## How crystals that contain phosphorus differ in density and band gap

Calculations with r2SCAN in VASP 6.6.1 give the density and band gap of 7 crystals that contain phosphorus, collected in the table below.

```
crystal    structure  density (g/cm³)  band gap (eV)
GaIn2B2P5        R3m              4.2          0.186
Al2GaP3         P3m1              2.9          1.869
Al6As3P2N       P31m              3.3          1.314
WPO5          P4/nmm              6.1          0.000
Ga2InBi2P      I-4m2              6.6          0.000
Ga5AsP3N         R3m              4.7          0.000
Al3BP4         P-43m              2.5          1.327
```

Looking at density alone, Ga2InBi2P leads with 6.6 g/cm³, and Al3BP4 trails with 2.5 g/cm³. By and large, the larger the band gap, the lower the density. Al2GaP3 and Al3BP4 go against this tendency. Al2GaP3 has the larger band gap (1.869 eV against 1.327 eV), yet its density is higher than that of Al3BP4: 2.9 g/cm³ compared with 2.5 g/cm³. On average, the density comes to 2.9 g/cm³ for the 3 crystals that contain aluminium, and to 5.4 g/cm³ for the rest.

A word of caution: calculations like these do not show that each crystal can be made, and some have never existed outside of paper.